**Table of ionisation energy, electron affinity and surface energy: films that contain germanium**

For this table we calculated the ionisation energy, electron affinity and surface energy of 9 films that contain germanium, using PBEsol as implemented in the unnamed code.

```json
[
  {"crystal": "SiGeSnN4(100)", "crystal structure": "P2_1/m", "film": "14.2 Å", "ionisation energy (eV)": 5.03, "electron affinity (eV)": 4.9, "surface energy (J/m²)": 1.9},
  {"crystal": "SiGeN2O(100)", "crystal structure": "P2_1", "film": "19.2 Å", "ionisation energy (eV)": 6.82, "electron affinity (eV)": 3.8, "surface energy (J/m²)": 1.7},
  {"crystal": "GeSn2N4(010)", "crystal structure": "P2_1/m", "film": "8.3 Å", "ionisation energy (eV)": 5.73, "electron affinity (eV)": 5.6, "surface energy (J/m²)": 1.7},
  {"crystal": "SiGeO4(100)", "crystal structure": "P2_1", "film": "13.0 Å", "ionisation energy (eV)": 6.98, "electron affinity (eV)": 5.6, "surface energy (J/m²)": 1.4},
  {"crystal": "Ti2GeSnO8(010)", "crystal structure": "Immm", "film": "9.8 Å", "ionisation energy (eV)": 7.47, "electron affinity (eV)": 6.4, "surface energy (J/m²)": 1.1},
  {"crystal": "ThGeO4(110)", "crystal structure": "I4_1/amd", "film": "12.8 Å", "ionisation energy (eV)": 7.09, "electron affinity (eV)": 3.6, "surface energy (J/m²)": 1.1},
  {"crystal": "GeO2(100)", "crystal structure": "rutile", "film": "8.9 Å", "ionisation energy (eV)": 8.40, "electron affinity (eV)": 6.2, "surface energy (J/m²)": 1.1},
  {"crystal": "Ge2SnTe2Se(010)", "crystal structure": "Cm", "film": "10.4 Å", "ionisation energy (eV)": 4.60, "electron affinity (eV)": 4.2, "surface energy (J/m²)": 0.4},
  {"crystal": "GeSn4Te5(100)", "crystal structure": "I4", "film": "9.8 Å", "ionisation energy (eV)": 4.36, "electron affinity (eV)": 3.8, "surface energy (J/m²)": 0.3}
]
```

Of all entries, GeSn4Te5(100) has the lowest surface energy and SiGeSnN4(100) the highest, at 0.3 J/m² and 1.9 J/m² respectively. If you compare electron affinity with surface energy row by row, no consistent trend shows up. Of the crystals in the table, 3 contain nitrogen. Their mean surface energy is 1.8 J/m², while the rest average 0.9 J/m².